# Calculated mean nearest-neighbour distance and Young's modulus across crystals of four elements

Using PBEsol in VASP 6.6.1, we calculated the mean nearest-neighbour distance and Young's modulus of 11 crystals of four elements, and the results are listed below. For mean atomic mass, the formula is all that is needed, so this column is not a calculated property.

| crystal | structure | mean nearest-neighbour distance (Å) | Young's modulus (GPa) | mean atomic mass (u) |
|---|---|---|---|---|
| Ca2NbAlO6 | Fm-3m | 2.05 | 271.7 | 29.60 |
| KLaC2O6 | Cm | 1.54 | 50.7 | 29.80 |
| CsRbMnH6 | F-43m | 1.97 | 15.8 | 31.04 |
| Al2Cu2SO3 | Pm | 1.95 | 112.5 | 32.64 |
| LaScIn2O6 | P-6m2 | 2.17 | 68.0 | 50.95 |
| Ba2NbFeO6 | P4/mmm | 2.14 | 222.7 | 51.94 |
| NbAlMoC | P-6m2 | 2.29 | 313.9 | 56.96 |
| Ba2TaRuO6 | Fm-3m | 2.17 | 246.7 | 65.27 |
| CsK2La3S6 | C2/m | 2.97 | 56.3 | 68.35 |
| NbAg3Te3Se | R3m | 2.60 | 31.9 | 109.79 |
| Mg2Hg2Te3Se | Pm | 2.70 | 32.2 | 113.95 |

No clear pattern connects mean atomic mass with Young's modulus across the table. The mean atomic mass of LaScIn2O6 is 50.95 u, almost the same as the 51.94 u of Ba2NbFeO6. Their Young's modulus values are clearly apart, though, at 68.0 GPa and 222.7 GPa.